Crystals of space group P-3m1: minimum direct gaps

Here are minimum direct gaps for 7 crystals of space group P-3m1. The calculations used GLLB-SC and were carried out in GPAW. The input structures had been relaxed with PBE. The mean atomic mass is derived from the formula, not from the calculations.

| crystal | mean atomic mass (u) | minimum direct gap (eV) |
|---|---|---|
| Na3TaNb2O9 | 38.6 | 4.2 |
| RbAu3Se2 | 139.1 | 3.8 |
| Ba2NF | 76.9 | 3.6 |
| BaMg2P2 | 49.6 | 3.1 |
| CsAg3O2 | 81.4 | 2.9 |
| BaMg2As2 | 67.2 | 2.8 |
| SrZn2As2 | 73.6 | 0.5 |

The minimum direct gap ranges from 0.5 eV for SrZn2As2 to 4.2 eV for Na3TaNb2O9. Knowing the minimum direct gap of a crystal here says little about its mean atomic mass.